### Computed values of change in volume per atom and distance to the site's neighbours for point defects in crystals that contain phosphorus

Listed below are the calculated change in volume per atom and distance to the site's neighbours of 6 point defects in crystals that contain phosphorus. All values come from PBE calculations carried out in VASP.

```
crystal	crystal structure	defect	change in volume (%)	mean distance to neighbours (Å)
Al8P3N5	P3m1	12.5% Pb	12.740	2.609
Ba3Zn3P2TeO14	P321	As-doped, cell of 46 atoms	1.258	1.723
Al3Ga3PN5	P3m1	Cd-doped, cell of 36 atoms	1.008	2.238
In2SbP	P-4m2	6.25% Sn	0.691	2.749
In4SbP2N	Pmm2	12.5% Sn	0.554	2.277
Al3GaAs3P	R3m	Si-doped, cell of 32 atoms	-0.361	2.367
```

In this set of crystals, the change in volume per atom does not follow the distance to the site's neighbours in any recognizable way. Of all crystals listed, Al8P3N5 with 12.5% Pb has the largest change in volume per atom (12.740 %), while Si-doped Al3GaAs3P has the smallest (-0.361 %).